Crystals of space group R-3: density, band gap and maximum atomic spin moment

For 10 crystals of space group R-3, the density, band gap and maximum atomic spin moment were calculated with PBEsol in Quantum ESPRESSO 7.5. The results are listed in the table below.

```
crystal,density (g/cm³),band gap (eV),max. spin moment of an atom (μB)
VMnB2O6,4.147,0.00,3.77
MgMn4S6,4.290,0.00,3.12
Mn3ZnO7,4.882,0.93,2.41
CaLa2FeO6,6.193,0.00,1.62
VAlO3,4.531,0.00,1.45
Mn3RuSe8,7.536,0.00,1.20
Mn3RuS8,5.284,0.00,1.06
La2CdMoO6,7.071,0.00,0.94
ZnCoO3,6.150,0.00,0.66
La2AlRuO6,7.246,0.00,0.54
```

Mn3RuSe8 has the highest density in the table (7.536 g/cm³). The lowest density is found for VMnB2O6 (4.147 g/cm³). Crystals with a larger maximum atomic spin moment tend to have a lower density.

The tendency does not hold for Mn3RuSe8 and ZnCoO3. The maximum atomic spin moment of Mn3RuSe8, 1.20 μB, is larger than that of ZnCoO3, 0.66 μB, but its density, 7.536 g/cm³, is higher than the 6.150 g/cm³ of ZnCoO3. Among the 3 crystals that contain lanthanum, the density averages 6.837 g/cm³, and among the others it averages 5.260 g/cm³. PBEsol usually underestimates band gaps compared with measurement.